## Maximum zone-centre phonon frequency without LO shift, volume per atom and density of crystals of two elements

This page collects 7 crystals of two elements together with their maximum zone-centre phonon frequency without LO shift, volume per atom and density, which we calculated with SOGGA using VASP. The mean atomic mass is included for reference and is fixed by the formula, not by any calculation.

| crystal | structure | max. phonon at Γ, no LO shift (cm⁻¹) | volume per atom (Å³) | mean atomic mass (u) | density (g/cm³) |
|---|---|---|---|---|---|
| WMo3 | Fm-3m | 233.00 | 15.4 | 117.9 | 12.754 |
| YN | rock salt | 194.88 | 14.2 | 51.5 | 6.010 |
| Cd2Pt | antifluorite | 146.13 | 21.0 | 140.0 | 11.071 |
| PtSn | NiAs type | 195.50 | 19.8 | 156.9 | 13.160 |
| InAs | zinc blende | 211.19 | 27.9 | 94.9 | 5.637 |
| PtPb2 | fluorite | 107.37 | 24.8 | 203.2 | 13.622 |
| NbN | WC type | 557.29 | 10.6 | 53.5 | 8.403 |

On the whole, the mean atomic mass follows the density: where the density is higher, the mean atomic mass tends to be higher too. One exception to this is WMo3, which has a higher density than Cd2Pt (12.754 g/cm³ against 11.071 g/cm³), yet its mean atomic mass of 117.9 u is lower than the 140.0 u of Cd2Pt. The comparison between Cd2Pt and WMo3 shows that heavier atoms do not guarantee a higher density. In Cd2Pt the volume per atom is 21.0 Å³ against 15.4 Å³, which is enough to make it the less dense crystal, as density is mean atomic mass over volume per atom. Of all the crystals in the table, PtPb2 has the highest density at 13.622 g/cm³, while InAs has the lowest at 5.637 g/cm³.